### The Poisson's ratio, volume per atom and shear modulus of crystals that contain hafnium

Here the calculated Poisson's ratio, volume per atom and shear modulus are shown for 11 crystals that contain hafnium. The values come from MACE-MPA-0+D3(BJ) calculations carried out in MACE 0.3.16. The mean atomic mass is taken from the formula of each crystal and does not come from the calculations.

```
crystal	Poisson's ratio	mean atomic mass (u)	volume per atom (Å³)	shear modulus (GPa)
Sr2ZrHfO6 (P4/m)	0.243	54	13.94	95.34
Sr2HfTiO6 (Amm2)	0.253	50	13.16	86.81
Sr3HfGeO7 (I4mm)	0.251	52	13.61	83.94
HfO2 (I4_1/amd)	0.377	70	14.05	45.41
ZrHf2TiBr4N4 (Fmm2)	0.223	73	20.23	29.95
HfSn4S10 (C2/m)	0.257	65	22.12	25.21
ZrHf2SnS8 (P2/m)	0.268	69	22.00	24.85
HfSnSe2S2 (Cm)	0.213	87	23.44	23.28
Hf2Sn2Se7S (Cm)	0.222	98	25.17	17.30
ZrHfBr4Cl4 (P2)	0.254	73	30.11	7.43
ZrHfCl8 (P2)	0.271	55	28.09	7.37
```

As a general tendency, the shear modulus and the volume per atom move in opposite directions: crystals whose shear modulus is higher usually have a smaller volume per atom. Sr2HfTiO6 and Sr2ZrHfO6 are one counterexample. The shear modulus of Sr2ZrHfO6 (95.34 GPa) is higher than that of Sr2HfTiO6 (86.81 GPa), but the volume per atom of Sr2ZrHfO6 (13.94 Å³) is larger than that of Sr2HfTiO6 (13.16 Å³). Looking at the shear modulus column, Sr2ZrHfO6 comes out on top with 95.34 GPa and ZrHfCl8 at the bottom with 7.37 GPa.